This memo collects calculated volume per atom and bulk modulus for 13 crystals that contain potassium. The calculations were run with PBEsol in VASP.

\begin{tabular}{lrrr}
\hline
crystal & structure & volume per atom (Å³) & bulk modulus (GPa) \\
\hline
K3Ag & Cu3Au type & 44.54 & 6 \\
K2Te & antifluorite & 44.27 & 14 \\
K2HI & P4/mmm & 36.95 & 12 \\
CsKCl2 & P4/mmm & 36.73 & 16 \\
Rb2KAu3Sb2 & R-3m & 31.61 & 20 \\
K2CdCl4 & I4/mmm & 29.50 & 23 \\
KTeCN & Pbcm & 24.88 & 14 \\
KGaS2 & I-42d & 24.73 & 32 \\
KMnCuS2 & I-4m2 & 19.75 & 40 \\
KPTeH2O3 & Cm & 16.26 & 20 \\
KAuF6 & R-3m & 15.41 & 17 \\
K2TaVO6 & Fm-3m & 11.73 & 195 \\
KCuH3 & cubic perovskite & 9.87 & 63 \\
\hline
\end{tabular}

The bulk modulus ranges from 6 GPa for K3Ag to 195 GPa for K2TaVO6. The volume per atom and the bulk modulus mostly move in opposite directions. A crystal with a larger volume per atom usually has a lower bulk modulus. Compare K2CdCl4 and KAuF6: the volume per atom is larger for K2CdCl4 (29.50 Å³ as opposed to 15.41 Å³), yet the bulk modulus of K2CdCl4 is higher, at 23 GPa against 17 GPa.